The table collects the calculated density of states near the Fermi level, distance to the site's neighbours and change in volume per atom of 9 point defects in crystals that contain tantalum, obtained with PBEsol as implemented in VASP.

| crystal | crystal structure | defect | DOS within 0.4 eV of the Fermi level (states/eV per atom) | mean distance to neighbours (Å) | change in volume (%) |
|---|---|---|---|---|---|
| TiTa2Si3Ge3 | C2 | 16.7% Hf | 0.27 | 2.76 | 1.083 |
| ZrTaC2 | R-3m | P-doped, cell of 28 atoms | 0.29 | 2.44 | 3.043 |
| Ti2Ta2NbC5 | R3m | 6.67% B | 0.30 | 2.24 | 0.560 |
| TaSiC2 | P3m1 | 16.7% Al | 0.31 | 2.00 | 1.494 |
| Ta3Nb2C5 | R-3m | 20% B | 0.33 | 2.26 | 1.700 |
| TaMoN2 | P-3m1 | Mn-doped, cell of 36 atoms | 0.36 | 2.18 | -0.257 |
| TaIrSi | Pnma | 25% Ga | 0.41 | 2.61 | 1.339 |
| TaGaP | P-62m | 11.1% As | 0.48 | 2.66 | 1.294 |
| Ta8N5 | P4/mmm | 6.25% Sb | 0.49 | 2.30 | 1.942 |

The largest change in volume per atom in the table is found for P-doped ZrTaC2 (3.043 %), and the smallest change in volume per atom for Mn-doped TaMoN2 (-0.257 %). When the crystals are compared by change in volume per atom, no consistent pattern in the density of states near the Fermi level emerges.